For 7 crystals of space group C2/c, density of states near the Fermi level, density and volume per atom were calculated with PBE in SIESTA. The table sums up what came out. The mean atomic mass in the table is not a calculated result. It follows directly from the formula.

```
crystal,DOS within 0.2 eV of the Fermi level (states/eV per atom),mean atomic mass (u),density (g/cm³),volume per atom (Å³)
Mg2Zn,0.3,38.0,3.272,19.28
K3Bi2,0.8,107.1,4.162,42.71
Na3Bi2,0.3,97.4,5.147,31.42
MgZn2,0.2,51.7,5.226,16.42
TiSiGe,0.4,49.5,5.382,15.28
Sr2InPd2,0.5,100.6,6.338,26.35
AuPt3,1.3,195.6,20.012,16.23
```

AuPt3 comes out on top for density of states near the Fermi level with 1.3 states/eV per atom, while MgZn2 sits at the bottom with 0.2 states/eV per atom. In most cases a higher density of states near the Fermi level goes along with a higher mean atomic mass. Mg2Zn goes against this: its density of states near the Fermi level is higher than that of MgZn2 (0.3 states/eV per atom against 0.2 states/eV per atom), yet its mean atomic mass is lower (38.0 u against 51.7 u).